**Computed band gaps for crystals of space group P-3m1 that contain oxygen**

Below are calculated band gaps for 9 crystals of space group P-3m1 that contain oxygen. The values come from HSE06@PBE calculations run in GPAW. Before these calculations, all structures were relaxed with PBE. The column for mean atomic mass is derived from the formula alone. Whether every crystal here can be synthesised is not established by the calculations, and some are purely hypothetical.

```
crystal      band gap (eV)  mean atomic mass (u)
NaAu3O2               2.18                107.65
Ba3Ta2CdO9            5.26                 68.69
La2O3                 5.79                 65.16
Sr3Zr2HfO9            5.27                 51.19
Li2Mg2Pb2O5           1.00                 50.63
K3Ta2NbO9             3.69                 47.74
AlGa4In3O12           3.13                 42.12
Al2GaInO6             4.08                 33.45
Sr2Li2Mg2O5           5.03                 28.88
```

Sorting by band gap leaves the mean atomic mass without a recognizable pattern. La2O3 has the largest band gap in the table (5.79 eV), and Li2Mg2Pb2O5 has the smallest band gap (1.00 eV).